The band gap and effective electron mass shown for the following 7 crystals that contain oxygen were obtained by calculation, with LDA as the method and Elk as the code. All geometries had been relaxed with PBE+D3(BJ) prior to the calculations reported here. Band gaps calculated with LDA are usually smaller than measured ones.

```
crystal  structure  band gap (eV)  electron mass (mₑ)
LiBiO2        P4mm           1.50               0.650
MgPbO2        P4mm           1.62               0.553
SiCO4         Cmmm           1.84               0.535
MgSnO2        P4mm           1.44               0.509
SrSnO2        P4mm           0.99               0.489
CdSnO2        P4mm           0.49               0.360
Ge2CO2       I-4m2           1.31               0.273
```

Among these crystals, LiBiO2 has the largest effective electron mass (0.650 mₑ) and Ge2CO2 the smallest (0.273 mₑ). On the whole, the band gap and the effective electron mass rise together: a larger band gap mostly goes with a larger effective electron mass. The trend does not hold for SiCO4 and LiBiO2. Although SiCO4 has a larger band gap (1.84 eV versus 1.50 eV), its effective electron mass is smaller, at 0.535 mₑ compared with 0.650 mₑ.